The following table gives calculated values for 9 palladium vacancies in crystals that contain silicon. The outward shift of the neighbours and defect formation energy were computed with PET-MAD-S 1.6, and all runs were performed with UPET.

```
crystal     crystal structure                                                               defect  mean outward shift of neighbours (Å)  defect formation energy (eV)
Pd6Si2Ge                P-62m                          Pd vacancy (11-fold site), cell of 26 atoms                                  0.00                           1.4
PdPt3Si2                 Amm2                           Pd vacancy (site 1 of 2), cell of 35 atoms                                 -0.01                           0.8
HfPdSi                   Pnma                                         Pd vacancy, cell of 23 atoms                                 -0.03                           2.7
Al3Pd4Si                   R3           Pd vacancy (next to 5 Al, 6 Pd and 2 Si), cell of 31 atoms                                 -0.04                           2.3
CaPd2Si2               I4/mmm                                         Pd vacancy, cell of 24 atoms                                 -0.04                           2.1
PdPt2IrSi4                 Pm  Pd vacancy, +2% biaxial strain in the (001) plane, cell of 31 atoms                                 -0.05                           2.3
NiPd2PtSi4                 Pm           Pd vacancy (next to 2 Pd, 2 Pt and 6 Si), cell of 31 atoms                                 -0.08                           2.1
PdPt3Si4                   Pm                                         Pd vacancy, cell of 31 atoms                                 -0.09                           1.8
NbPd2MoSi2             Pmn2_1                           Pd vacancy (site 1 of 2), cell of 23 atoms                                 -0.13                           1.6
```

The defect formation energy ranges from 0.8 eV for the Pd vacancy in PdPt3Si2 to 2.7 eV for the Pd vacancy in HfPdSi. The values of outward shift of the neighbours and defect formation energy do not appear to be related in any systematic way here.